Exercise: band gap and effective electron mass across crystals of three elements

Using GPAW 26.7.0 with PBEsol, band gap and effective electron mass were computed for 12 crystals of three elements, and these values make up the table below. Structural relaxation was not part of these runs: it had been done before with rev-vdW-DF2.

| crystal | structure | band gap (eV) | electron mass (mₑ) |
|---|---|---|---|
| MgPbO2 | P4/nmm | 1.755 | 0.382 |
| SrSnO2 | P4mm | 1.023 | 0.382 |
| Ge4SeS3 | Pm | 0.890 | 0.252 |
| BaSnO2 | P4mm | 0.774 | 0.418 |
| W3MoTe8 | P-6m2 | 0.724 | 0.456 |
| Ge2SeS | Pmn2_1 | 0.720 | 0.273 |
| Sn4SeS3 | Pm | 0.599 | 0.214 |
| Al2PCl | P3m1 | 0.475 | 0.358 |
| Ge2NF | Aem2 | 0.431 | 0.281 |
| In2PBr | P-6m2 | 0.425 | 0.564 |
| Al2PN | P-6m2 | 0.373 | 0.150 |
| In2PI | P-6m2 | 0.342 | 0.532 |

The effective electron mass ranges from 0.150 mₑ for Al2PN up to 0.564 mₑ for In2PBr. Plotted against each other, band gap and effective electron mass would show no clear trend in this table. Both Ge2NF and In2PBr have close values of band gap (0.431 eV and 0.425 eV), yet Ge2NF has an effective electron mass of 0.281 mₑ and In2PBr one of 0.564 mₑ. The 3 crystals that contain selenium have a mean effective electron mass of 0.246 mₑ. The others average 0.391 mₑ.